**Calculated substitution energy and change in volume per atom for nitrogen-doped crystals**

We have now calculated the substitution energy and change in volume per atom for 20 nitrogen-doped crystals, using SevenNet-0 in SevenNet, and the results are collected in the table.

```
crystal    crystal structure                                                                defect  substitution energy (eV)  change in volume (%)
Ba2ScTaO6               Amm2                                             N-doped, cell of 30 atoms                      4.49                 -0.02
ZnO                 wurtzite                                             N-doped, cell of 36 atoms                      4.22                  0.31
GaIn3O6                   R3                                             N-doped, cell of 40 atoms                      4.44                  0.68
Ta6AlSiC4              P-6m2                                             N-doped, cell of 48 atoms                     -0.99                 -0.23
SnSiO4                  Cmmm                                             N-doped, cell of 24 atoms                      4.53                  1.14
GeC              zinc blende                                             N-doped, cell of 32 atoms                     -0.96                 -0.32
MgCdSeS                 Pmm2                                             N-doped, cell of 24 atoms                      2.25                 -4.97
SrRu2O6                P-31m                                             N-doped, cell of 27 atoms                      2.61                 -0.58
Ba2HfTiO6               Amm2                                             N-doped, cell of 40 atoms                      4.76                  0.28
Si3GeO8                 C2/m                                             N-doped, cell of 36 atoms                      4.80                  0.49
La2O3                   C2/m  N-doped, −4.5% biaxial strain in the (11-20) plane, cell of 25 atoms                      5.03                  0.66
SiC                      R3m                                             N-doped, cell of 40 atoms                     -1.50                 -0.48
Ba2ZrHfO6             P4/mmm                                             N-doped, cell of 30 atoms                      5.15                  0.78
Sc2O3                   R-3c                                             N-doped, cell of 40 atoms                      5.12                  0.69
YNbSi2O8                 I-4                                             N-doped, cell of 24 atoms                      4.43                  1.26
TaNbO5                Pmc2_1                                             N-doped, cell of 28 atoms                      4.37                 -0.54
SiO2                   I-42d                                             N-doped, cell of 24 atoms                      5.35                  2.89
IrO2                P4_2/mnm                                             N-doped, cell of 24 atoms                      2.99                  0.12
Zn2BiSbO6                R-3                                             N-doped, cell of 30 atoms                      3.77                 -0.91
Cd4HgS5                  R3m                                             N-doped, cell of 30 atoms                      3.26                 -2.77
```

The change in volume per atom ranges from -4.97 % for N-doped MgCdSeS up to 2.89 % for N-doped SiO2. As a rough rule here, the larger the change in volume per atom, the higher the substitution energy. The trend does not hold for N-doped Ta6AlSiC4 compared with N-doped Zn2BiSbO6. With -0.23 % against -0.91 %, N-doped Ta6AlSiC4 has the larger change in volume per atom, but its substitution energy of -0.99 eV is lower than that of N-doped Zn2BiSbO6, which is 3.77 eV. N-doped Si3GeO8 and N-doped YNbSi2O8 break the tendency too, since N-doped YNbSi2O8 reaches the larger change in volume per atom (1.26 % against 0.49 %) but ends up with the lower substitution energy (4.43 eV against 4.80 eV). The 15 crystals that contain oxygen have a mean change in volume per atom of 0.48 %, compared with -1.75 % for the rest. The defects are neutral, and their energies are for atoms exchanged with the pure elements.